**Crystals of space group R-3c: calculated effective hole mass, volume per atom, minimum direct gap and density**

The effective hole mass, volume per atom, minimum direct gap and density given here for 8 crystals of space group R-3c are results of r2SCAN calculations run in VASP.

| crystal | hole mass (mₑ) | volume per atom (Å³) | minimum direct gap (eV) | density (g/cm³) |
|---|---|---|---|---|
| In2S3 | 0.720 | 22.32 | 1.2 | 4.8 |
| Ba4PdO6 | 1.380 | 17.42 | 1.6 | 6.5 |
| LaLuO3 | 0.971 | 14.81 | 4.4 | 8.1 |
| SrCO3 | 2.679 | 14.47 | 5.5 | 3.4 |
| Lu2O3 | 1.425 | 13.73 | 4.6 | 9.6 |
| CaCO3 | 2.666 | 12.29 | 5.8 | 2.7 |
| Na2Ta4O11 | 1.573 | 12.07 | 4.1 | 7.7 |
| NiCO3 | 1.719 | 8.92 | 3.0 | 4.4 |

In general, the effective hole mass is smaller where the volume per atom is larger. SrCO3 and Na2Ta4O11 are one exception to this tendency: SrCO3 has the larger volume per atom (14.47 Å³ against 12.07 Å³), yet its effective hole mass is larger (2.679 mₑ against 1.573 mₑ). In2S3 has the largest volume per atom in the set, 22.32 Å³, while NiCO3 has the smallest volume per atom, 8.92 Å³.